## Calculated volume per atom and density of states near the Fermi level for crystals that contain gold

Listed here are 17 crystals that contain gold together with their volume per atom and density of states near the Fermi level, which were obtained from PBE calculations in CP2K.

```
crystal               volume per atom (Å³)  DOS within 0.2 eV of the Fermi level (states/eV per atom)
InAuPdBi (F-43m)                    22.169                                                       0.86
Ti2CuAu (P4mm)                      15.809                                                       0.58
AuRhPb4 (I422)                      25.459                                                       0.56
AuGe2 (fluorite)                    20.864                                                       0.54
AgAu2Sn (P-6m2)                     22.670                                                       0.50
AuSn4 (Ccce)                        26.871                                                       0.46
GaAuSeS (R3m)                       19.409                                                       0.43
Zn2AuPd (Heusler)                   15.325                                                       0.33
CuAgAu (I4mm)                       15.935                                                       0.31
Ag2AuSn (P-6m2)                     20.184                                                       0.30
CuAu (Amm2)                         15.931                                                       0.27
LiAu2 (CdI2 type)                   16.451                                                       0.26
Zn3Au (Cu3Au type)                  15.512                                                       0.26
CdAu (CsCl type)                    19.422                                                       0.26
SrAu4P2 (R-3m)                      20.398                                                       0.21
YAuSn (P6_3mc)                      24.077                                                       0.14
YAuPb (half-Heusler)                26.881                                                       0.08
```

Of all entries, YAuPb has the lowest density of states near the Fermi level at 0.08 states/eV per atom, whereas InAuPdBi reaches 0.86 states/eV per atom, the highest density of states near the Fermi level listed. Within this set, the density of states near the Fermi level does not follow the volume per atom in any obvious way. Close agreement in volume per atom between Ti2CuAu (15.809 Å³) and Zn3Au (15.512 Å³) is not matched by their density of states near the Fermi level, which is 0.58 states/eV per atom and 0.26 states/eV per atom.